In the table, 16 crystals that contain boron are given with their density of states near the Fermi level and volume per atom, which were obtained from r2SCAN calculations in the unnamed plane-wave code.

| crystal | structure | DOS within 0.2 eV of the Fermi level (states/eV per atom) | volume per atom (Å³) |
|---|---|---|---|
| Cd3BN3 | P4/mmm | 0.08 | 13.4 |
| Ag2B | Pnnm | 0.40 | 15.2 |
| W2B | I4/mcm | 0.53 | 12.3 |
| WMoSiB | P3m1 | 0.65 | 13.0 |
| RuOsB4 | Pmm2 | 0.19 | 9.1 |
| GeB | Iba2 | 0.12 | 13.3 |
| Ti6Si2B | P-62m | 0.57 | 14.6 |
| LiAuB2C2 | P-3m1 | 0.24 | 10.9 |
| LaBC | I4mm | 0.41 | 19.0 |
| Pt2BC2 | I4/mmm | 0.35 | 10.6 |
| LuRh3B | Pm-3m | 0.64 | 14.2 |
| MnB2 | P6/mmm | 0.41 | 7.9 |
| Sc3PbB | Pm-3m | 0.21 | 20.4 |
| Zr2RuB | P6_3/mmc | 0.81 | 16.5 |
| LaNi2B2C | I4/mmm | 0.36 | 11.6 |
| LuCo3B2 | P6/mmm | 0.50 | 10.4 |

The density of states near the Fermi level of Zr2RuB, 0.81 states/eV per atom, is the highest value in the table. At the other end, 0.08 states/eV per atom is obtained for Cd3BN3. When the density of states near the Fermi level and the volume per atom are compared across the table, no consistent relation is found.